Using MACE-MPA-0 as implemented in MACE 0.3.16, we computed the bulk modulus, Young's modulus and volume per atom of 17 crystals of space group P4/mmm. The table below summarizes these values.

```
crystal     bulk modulus (GPa)  Young's modulus (GPa)  volume per atom (Å³)
Ti3NbN4                  262.7                    362                   9.9
Co6PtRuC2                235.8                    279                  10.6
Cr5Mo3                   280.1                    278                  13.4
MgTiCo6C2                192.8                    224                  10.6
Cs2NbSbO6                126.5                    218                  14.6
Cr2FeSnC                 140.5                    210                  12.1
LaYTi2O6                 210.1                    207                  12.1
Fe6Pd5Pt                 173.0                    198                  14.0
NiPt6Si                  241.7                    173                  14.7
CaAl2PbO6                129.5                    158                  11.0
FeNiAu2                  155.1                    136                  14.9
Y6ZnInC2                  73.9                    124                  23.4
TiCdTeO2                  93.3                    115                  18.0
SrPbO2                    84.6                    104                  18.0
Zr4Cu3Ir                 119.3                     92                  17.6
Li2IBr                    21.7                     33                  24.6
Cs2NaLaCl6                16.3                     22                  35.3
```

Crystals with a higher Young's modulus tend to have a smaller volume per atom. An exception is Cs2NbSbO6: its Young's modulus is higher than that of CaAl2PbO6 (218 GPa against 158 GPa), yet its volume per atom is larger (14.6 Å³ against 11.0 Å³). The Young's modulus ranges from 22 GPa for Cs2NaLaCl6 up to 362 GPa for Ti3NbN4.

Calculations of this kind do not show whether all of these crystals can be made, and some of them exist only on paper.